The following table presents the mean nearest-neighbour distance and density of 11 crystals that contain tungsten, as calculated with PET-OMat-S+D3(BJ) using UPET. Of the quantities listed, the mean atomic mass alone is taken from the formula and not from the calculations.

\begin{tabular}{lrrr}
\hline
crystal & mean nearest-neighbour distance (Å) & density (g/cm³) & mean atomic mass (u) \\
\hline
BeWO4 (F-43m) & 1.65 & 3.5 & 42.8 \\
Sr2CdWO6 (Fm-3m) & 2.16 & 6.6 & 56.7 \\
W3MoSeS7 (Pm) & 2.41 & 7.3 & 79.2 \\
W2Mo2SeS7 (P3m1) & 2.41 & 6.7 & 71.9 \\
W2Mo2Se3S5 (Pm) & 2.43 & 7.2 & 79.7 \\
W4Se3S5 (Cm) & 2.44 & 8.5 & 94.4 \\
WMo3Se4S4 (P3m1) & 2.45 & 6.8 & 76.3 \\
WTeS (P6\_3mc) & 2.52 & 9.2 & 114.5 \\
W3MoSe8 (Imm2) & 2.53 & 8.9 & 106.6 \\
W2TeSe3 (Pmm2) & 2.57 & 9.5 & 122.0 \\
WMoTe4 (C2/m) & 2.72 & 9.0 & 131.7 \\
\hline
\end{tabular}

The values of the mean nearest-neighbour distance span the interval between 1.65 Å, found for BeWO4, and 2.72 Å, found for WMoTe4. In general, the mean atomic mass tends to be higher where the mean nearest-neighbour distance is larger. A counterexample is provided by WMo3Se4S4 and W2Mo2Se3S5. With a mean nearest-neighbour distance of 2.45 Å, WMo3Se4S4 exceeds the 2.43 Å of W2Mo2Se3S5 in this respect, yet its mean atomic mass is lower: 76.3 u, as opposed to 79.7 u for W2Mo2Se3S5. It should be recognized that such calculations cannot determine whether every crystal listed can actually be prepared. Several are known only from theory.